**A comparison of volume per atom, density of states near the Fermi level and bulk modulus across crystals of two elements**

The table below lists the volume per atom, density of states near the Fermi level and bulk modulus of 7 crystals of two elements, as calculated with PBEsol in VASP.

```
crystal  structure  volume per atom (Å³)  DOS within 0.2 eV of the Fermi level (states/eV per atom)  bulk modulus (GPa)
LiPd     CsCl type                 12.69                                                        0.3               86.70
FeSi2       P4/mmm                 12.22                                                        0.4              198.61
CaGe2       I4/mmm                 21.32                                                        0.4               55.72
CaGa          Cmcm                 24.80                                                        0.5               40.04
TiCu        P4/nmm                 13.83                                                        0.6              145.67
NiHg        P4/mmm                 14.88                                                        0.6              149.93
TiAl2     fluorite                 19.36                                                        0.6               75.30
```

FeSi2 stands at the upper end of the range, with a bulk modulus of 198.61 GPa, and CaGa at the lower end, with 40.04 GPa. The bulk modulus and the volume per atom move in opposite directions in most cases, though not in every pair of crystals. NiHg departs from this trend. Its bulk modulus is higher than that of LiPd (149.93 GPa against 86.70 GPa), yet its volume per atom is larger (14.88 Å³ against 12.69 Å³).